**Summary of computed work function and net spin moment per atom for sheets that contain tellurium**

The table lists the work function and net spin moment per atom of 7 sheets that contain tellurium, calculated with LDA in GPAW 26.7.0. Before the properties were calculated, each structure had been relaxed at the rev-vdW-DF2 level.

```
crystal                             form  work function (eV)  net moment per atom (μB)
FeTe                            4 layers               4.411                       1.0
CrTe2                           3 layers               5.302                       0.8
HfCrTe2S2                       2 layers               5.453                       0.4
VTeSe                           2 layers               5.084                       0.3
VTe2       turned 180°, Te over a hollow               5.286                       0.3
HfVTe4                      single layer               4.998                       0.2
HfVTe2S2                    single layer               5.282                       0.2
```

The 4 crystals that contain vanadium had a mean net spin moment per atom of 0.2 μB, compared with 0.7 μB for the remainder. The net spin moment per atom and the work function did not show any consistent trend with respect to each other in this set.